The following table gives the band gap and lattice parameter b of 9 crystals of space group Fmm2 that contain gallium, as calculated with PBEsol in Quantum ESPRESSO.

| crystal | band gap (eV) | b (Å) |
|---|---|---|
| AlGaIn2As2P2 | 0.658 | 8.17 |
| Al2Ga2Sb3As | 0.303 | 8.51 |
| Al2Ga2AsP3 | 1.282 | 7.79 |
| Al2GaInSb2As2 | 0.243 | 8.51 |
| Zr3HfGa2 | 0.000 | 9.29 |
| Al2GaIn5P8 | 1.216 | 8.07 |
| Y2Sc4GaInN8 | 0.637 | 9.11 |
| ZrHf3Ga2 | 0.000 | 9.40 |
| Ga6Cu2AsP3Te4 | 0.224 | 8.08 |

Although the lattice parameter b of Al2GaIn5P8, 8.07 Å, was close to that of Ga6Cu2AsP3Te4, 8.08 Å, their band gap differed markedly, at 1.216 eV and 0.224 eV. In most cases, a larger lattice parameter b was accompanied by a smaller band gap. This did not hold for Y2Sc4GaInN8 and Ga6Cu2AsP3Te4. The lattice parameter b of Y2Sc4GaInN8, 9.11 Å, exceeded that of Ga6Cu2AsP3Te4, 8.08 Å, but the band gap of Y2Sc4GaInN8 was larger, at 0.637 eV against 0.224 eV. Among the crystals in the table, 4 contain phosphorus. Their mean band gap was 0.845 eV, while that of the others was 0.237 eV.